Density of states near the Fermi level, Fermi velocity and density of crystals that contain oxygen

This table brings together 8 crystals that contain oxygen and reports their density of states near the Fermi level, Fermi velocity and density, which we compute with optB88-vdW in SIESTA.

<table>
<tr><th>crystal</th><th>DOS within 0.2 eV of the Fermi level (states/eV per atom)</th><th>mean Fermi velocity (×10⁵ m/s)</th><th>density (g/cm³)</th></tr>
<tr><td>IrO2 (fluorite)</td><td>0.46</td><td>4.7</td><td>12.3</td></tr>
<tr><td>In2CO (P3m1)</td><td>0.20</td><td>4.1</td><td>6.1</td></tr>
<tr><td>AuO2 (R-3m)</td><td>0.81</td><td>2.3</td><td>9.9</td></tr>
<tr><td>FeO (P4_2/mmc)</td><td>0.99</td><td>1.6</td><td>5.9</td></tr>
<tr><td>AuO2 (Fmmm)</td><td>0.94</td><td>2.2</td><td>8.1</td></tr>
<tr><td>CuO (P4_2/mmc)</td><td>0.55</td><td>3.0</td><td>5.9</td></tr>
<tr><td>MnO (rock salt)</td><td>0.48</td><td>3.6</td><td>5.4</td></tr>
<tr><td>SrCuO2 (P4/mmm)</td><td>0.19</td><td>6.5</td><td>5.6</td></tr>
</table>

SrCuO2 has the lowest density of states near the Fermi level of the set and FeO the highest, with 0.19 states/eV per atom and 0.99 states/eV per atom. A higher density of states near the Fermi level usually goes with a lower Fermi velocity, although the trend is not strict. One exception involves IrO2 and In2CO. Although IrO2 has the higher density of states near the Fermi level, with 0.46 states/eV per atom against 0.20 states/eV per atom, its Fermi velocity of 4.7 ×10⁵ m/s is higher than that of In2CO, 4.1 ×10⁵ m/s.